This table collects the calculated Young's modulus and density of 9 crystals that contain silicon. SevenNet serves for all calculations, which use SevenNet-l3i5.

| crystal | structure | Young's modulus (GPa) | density (g/cm³) |
|---|---|---|---|
| Hf2NiPt5Si8 | Pm | 52 | 10.586 |
| SiSn | wurtzite | 67 | 4.319 |
| TaSiC2 | P-4m2 | 126 | 7.806 |
| CoNiSiGe | P2_1 | 132 | 7.608 |
| Hf2Co4Si3Ge | Amm2 | 149 | 9.111 |
| TiVSi4 | F222 | 175 | 4.399 |
| Ta3Si | Pm-3n | 242 | 14.215 |
| W5SiB2 | I4/mcm | 275 | 15.583 |
| Sr2SiGeO6 | Pmma | 284 | 5.737 |

With 284 GPa, Sr2SiGeO6 reaches the highest Young's modulus of the set. Hf2NiPt5Si8 marks the other end with 52 GPa. Across the table, the Young's modulus gives no clear indication of the density.